### Crystals that contain niobium: formation energy and volume per atom

Below are 9 crystals that contain niobium with their formation energy and volume per atom. All values come from PBE+D3(BJ) calculations run in GPAW 26.7.0.

```
crystal,structure,formation energy (eV/atom),volume per atom (Å³)
Nb2O5,P2_1/m,-2.631,12.8
NbSeO,P6_3mc,-1.470,16.5
HfNb3S8,P-3m1,-1.265,18.9
NbVTeS3,P3m1,-0.924,19.3
NbV3Se4S4,P3m1,-0.890,18.4
ScNbP2I2,Pm,-0.770,26.8
NbSn3Se4S4,Pm,-0.391,24.0
NbSbBr,P3m1,-0.386,23.0
NbSbP2Cl2,P-6m2,-0.109,23.6
```

The volume per atom and the formation energy tend to rise together: where the volume per atom is larger, the formation energy is usually higher. An exception appears with ScNbP2I2, whose volume per atom of 26.8 Å³ exceeds that of NbSbBr (23.0 Å³). Its formation energy, −0.770 eV/atom, is nevertheless lower than that of NbSbBr, −0.386 eV/atom.